# Results: formation energy, density and mean nearest-neighbour distance for crystals that contain titanium

This table holds the formation energy, density and mean nearest-neighbour distance of 13 crystals that contain titanium, calculated with MACE-MPA-0 in MACE.

| crystal | structure | formation energy (eV/atom) | density (g/cm³) | mean nearest-neighbour distance (Å) |
|---|---|---|---|---|
| TiFe3NiPt | Amm2 | −0.252 | 10.00 | 2.59 |
| TiPbN2 | R-3m | −0.409 | 8.71 | 2.27 |
| TiRuSb | half-Heusler | −0.510 | 7.80 | 2.65 |
| Ti2Co3Pt2Ir | C2/m | −0.535 | 13.03 | 2.65 |
| TiPtSiGe | Pmn2_1 | −0.564 | 8.80 | 2.51 |
| Zr4Ti3TaSi8 | Pm | −0.804 | 5.82 | 2.53 |
| HfTiSe4 | P2_1/m | −1.085 | 6.74 | 2.64 |
| ZrHfTi4N6 | Cm | −1.746 | 7.20 | 2.12 |
| Sr2TiReO6 | Fm-3m | −2.738 | 6.65 | 2.15 |
| Y2Ti4AgAuO12 | Pm | −2.777 | 5.89 | 1.96 |
| MgTiTa2O8 | P2 | −3.066 | 6.84 | 1.93 |
| BaSc2TiO6 | R32 | −3.164 | 4.51 | 2.00 |
| Ca2TiTaO6 | I4/m | −3.167 | 5.52 | 2.10 |

Sorting by formation energy roughly sorts by mean nearest-neighbour distance too, since higher formation energies tend to come with larger mean nearest-neighbour distances. An exception is TiPbN2: its formation energy is higher than that of HfTiSe4 (−0.409 eV/atom against −1.085 eV/atom), yet its mean nearest-neighbour distance is smaller (2.27 Å against 2.64 Å). TiFe3NiPt and Ti2Co3Pt2Ir also go against the trend: TiFe3NiPt has the higher formation energy (−0.252 eV/atom against −0.535 eV/atom), yet its mean nearest-neighbour distance is smaller, 2.59 Å against 2.65 Å for Ti2Co3Pt2Ir.

Some of these crystals exist only on paper, and calculations of this kind cannot show which of them can be made.